We run FLEUR with WC on 9 crystals with the hcp structure and report their calculated Drude plasma energy and product of resistivity and mean free path in the table. A relaxation with PBEsol precedes these calculations and fixes the structures.

| crystal | Drude plasma energy (eV) | resistivity × mean free path (×10⁻¹⁶ Ω m²) |
|---|---|---|
| Ti | 3.919 | 11.439 |
| Hf | 4.233 | 13.648 |
| Li | 6.548 | 9.546 |
| Tl | 7.751 | 10.864 |
| Re | 7.778 | 5.800 |
| Tc | 8.331 | 4.784 |
| Os | 8.601 | 5.488 |
| Ru | 8.934 | 4.565 |
| Zn | 9.200 | 9.207 |

Crystals with a higher Drude plasma energy mostly have a smaller product of resistivity and mean free path. One exception involves Zn and Tc. The Drude plasma energy of Zn is higher (9.200 eV against 8.331 eV), but its product of resistivity and mean free path is larger (9.207 ×10⁻¹⁶ Ω m² against 4.784 ×10⁻¹⁶ Ω m²). The Drude plasma energy ranges from 3.919 eV for Ti to 9.200 eV for Zn. Despite a similar Drude plasma energy, 7.751 eV for Tl and 7.778 eV for Re, the two differ clearly in the product of resistivity and mean free path: 10.864 ×10⁻¹⁶ Ω m² against 5.800 ×10⁻¹⁶ Ω m².